Table of surface energy, band gap, ionisation energy and electron affinity for films that contain gallium

Using Quantum ESPRESSO with PBEsol, we calculated the surface energy, band gap, ionisation energy and electron affinity of 7 films that contain gallium. The table summarises these values.

| crystal | crystal structure | film | surface energy (J/m²) | band gap (eV) | ionisation energy (eV) | electron affinity (eV) |
|---|---|---|---|---|---|---|
| Ga3SbAsP(11-20) | P3m1 | 8.1 Å | 0.578 | 0.8 | 4.9 | 4.07 |
| AlGaInSb3(11-20) | P3m1 | 4.4 Å | 0.439 | 1.1 | 5.0 | 3.82 |
| AlGaIn3P5(010) | Imm2 | 6.0 Å | 0.828 | 0.3 | 5.2 | 4.95 |
| GaTlAsP(11-20) | P3m1 | 4.1 Å | 0.341 | 1.6 | 5.4 | 3.83 |
| Al2Ga3P5(11-20) | R3m | 7.7 Å | 0.918 | 1.2 | 5.5 | 4.37 |
| Li3AlGa2O6(010) | C2/m | 8.6 Å | 1.722 | 2.7 | 5.8 | 3.10 |
| GaAlN2(100) | Pmn2_1 | 9.4 Å | 2.135 | 2.4 | 5.9 | 3.50 |

Among these crystals, Li3AlGa2O6(010) has the largest band gap, at 2.7 eV, and AlGaIn3P5(010) the smallest band gap, at 0.3 eV. Crystals with a larger electron affinity mostly have a smaller band gap, although this is a tendency rather than a strict rule. Not every pair follows this. Although GaTlAsP(11-20) has a larger electron affinity than AlGaInSb3(11-20) (3.83 eV against 3.82 eV), its band gap is larger (1.6 eV against 1.1 eV). The 4 crystals that contain phosphorus have a mean band gap of 1.0 eV, while the others have a mean of 2.1 eV.